**Calculated ionisation energy, mean nearest-neighbour distance, electron affinity and band gap of films with (11-20) faces**

For 7 films with (11-20) faces I computed the ionisation energy, mean nearest-neighbour distance, electron affinity and band gap with PBEsol in VASP 6.6.1. The table gives the results.

```
crystal             crystal structure                    film  ionisation energy (eV)  mean nearest-neighbour distance (Å)  electron affinity (eV)  band gap (eV)
SnPbTeS(11-20)                    R3m                   6.5 Å                    4.42                               2.7232                    4.06          0.358
Ca2IN(11-20)                     R-3m                   5.6 Å                    3.20                               2.5253                    2.56          0.641
Zn4SeS3(11-20)                   P3m1                   9.6 Å                    5.96                               2.2932                    3.64          2.325
MnZnTe2(11-20)                    R3m                   4.3 Å                    4.77                               2.5844                    4.26          0.511
SrIn2P2(11-20)               P6_3/mmc                   4.1 Å                    3.68                               2.5724                    3.09          0.591
Ga2In2Sb3As(11-20)                  –  9 Å, As at the surface                    4.91                               2.5902                    3.90          1.014
AlGaO3(11-20)                     R3c                   9.8 Å                    7.11                               1.8566                    4.84          2.266
```

The largest mean nearest-neighbour distance I found is that of SnPbTeS(11-20) (2.7232 Å). The smallest mean nearest-neighbour distance is that of AlGaO3(11-20) (1.8566 Å). The mean nearest-neighbour distance and the band gap tend to run against each other: a larger mean nearest-neighbour distance mostly comes with a smaller band gap. Ga2In2Sb3As(11-20) and SrIn2P2(11-20) go against this. Ga2In2Sb3As(11-20) has the larger mean nearest-neighbour distance of the two (2.5902 Å against 2.5724 Å), but its band gap of 1.014 eV is larger than the 0.591 eV of SrIn2P2(11-20).